Table of gap between filled and empty levels and change in volume per atom across manganese-doped crystals

Using PBE in VASP, we computed the gap between filled and empty levels and change in volume per atom of 7 manganese-doped crystals. The table summarizes what came out.

| crystal | crystal structure | defect | gap between filled and empty levels (eV) | change in volume (%) |
|---|---|---|---|---|
| CuAgS | Cmcm | Mn-doped, +1.5% biaxial strain in the (001) plane, cell of 24 atoms | 0.30 | 2.32 |
| NaCoO2 | P6_3/mmc | Mn-doped, cell of 32 atoms | 0.00 | 0.84 |
| TiVO3 | R-3 | Mn-doped, cell of 40 atoms | 0.25 | 0.57 |
| ZnCdTe2 | P3m1 | Mn-doped, cell of 36 atoms | 0.62 | 0.29 |
| InFeO3 | R32 | Mn-doped, cell of 40 atoms | 0.07 | -0.17 |
| RuAs2 | Pnnm | Mn-doped, cell of 24 atoms | 0.00 | -0.75 |
| LiH | rock salt | Mn-doped, cell of 54 atoms | 0.93 | -1.62 |

Comparing the change in volume per atom column with the gap between filled and empty levels column, we find no clear pattern between the two.